# Calculated volume per atom, minimum optical phonon frequency and Fermi velocity of crystals of space group P4/mmm

We report the volume per atom, minimum optical phonon frequency and Fermi velocity of 9 crystals of space group P4/mmm, calculated at the revPBE level with SIESTA.

| crystal | volume per atom (Å³) | min. optical phonon at Γ (cm⁻¹) | mean Fermi velocity (×10⁵ m/s) |
|---|---|---|---|
| TiAl | 16.5 | 261.0 | 3.7 |
| TiTaC2 | 10.9 | 233.9 | 6.9 |
| HfTiN2 | 11.0 | 193.4 | 7.0 |
| ZrHfN2 | 12.1 | 170.8 | 9.8 |
| Al2NiRh | 13.0 | 156.3 | 4.5 |
| HfTaC2 | 12.0 | 153.7 | 8.0 |
| PdPt | 15.6 | 141.6 | 3.1 |
| IrRu | 14.2 | 137.4 | 6.6 |
| ZnNiRu2 | 13.4 | 118.0 | 2.9 |

TiAl shows the largest volume per atom of the set (16.5 Å³). At the other end lies TiTaC2, with 10.9 Å³. In broad terms, the Fermi velocity tends to be lower where the volume per atom is larger. ZrHfN2 and TiTaC2 run counter to this tendency. The volume per atom of ZrHfN2 (12.1 Å³) exceeds that of TiTaC2 (10.9 Å³), whereas the Fermi velocity of ZrHfN2 (9.8 ×10⁵ m/s) is higher than that of TiTaC2 (6.9 ×10⁵ m/s). Another deviation concerns TiAl and ZnNiRu2. Although the volume per atom of TiAl is larger (16.5 Å³ versus 13.4 Å³), its Fermi velocity is higher (3.7 ×10⁵ m/s versus 2.9 ×10⁵ m/s). The 3 crystals that contain hafnium have a mean volume per atom of 11.7 Å³, compared with 13.9 Å³ for the remainder. The densities reported here may be slightly low, since revPBE usually gives volumes somewhat larger than measured.